Calculated band gap, density and mean nearest-neighbour distance of crystals that contain scandium

Here are the band gap, density and mean nearest-neighbour distance of 14 crystals that contain scandium, as obtained from PBEsol calculations with VASP.

```
crystal,structure,band gap (eV),density (g/cm³),mean nearest-neighbour distance (Å)
Y2Sc5N7,Immm,0.000,4.9,2.2542
ScTaMn4,P-6m2,0.000,9.5,2.4941
ScTi2Ru3,P-3m1,0.000,8.4,2.6326
ScNbPb4,I422,0.000,10.6,2.9925
Sc2V2NiCu,P4/mmm,0.000,5.8,2.6507
Sc2AlGa2N5,C2/m,1.179,5.4,2.0642
BaScAlB2O7,R3,4.580,3.0,1.5814
Sc3InN4,P-43m,2.216,4.4,2.1034
LiScTaS4,P2/m,0.000,4.7,2.4788
Sc6Al4GaInN12,P-1,1.037,4.9,2.1131
Sc3In5N8,P-4,1.391,5.7,2.1130
LuScNb2O8,P2,3.554,6.2,1.9484
Lu2Sc2Si3,P-6m2,0.000,5.1,2.6152
LaSc2AlO6,R32,3.528,4.8,1.9541
```

The band gap and the mean nearest-neighbour distance tend to move in opposite directions in this table. Compare Sc3InN4 with Sc2AlGa2N5: at 2.216 eV against 1.179 eV, the band gap of Sc3InN4 is larger, while its mean nearest-neighbour distance of 2.1034 Å is larger than the 2.0642 Å of Sc2AlGa2N5. ScNbPb4 has the largest mean nearest-neighbour distance in the table at 2.9925 Å, and BaScAlB2O7 the smallest mean nearest-neighbour distance at 1.5814 Å.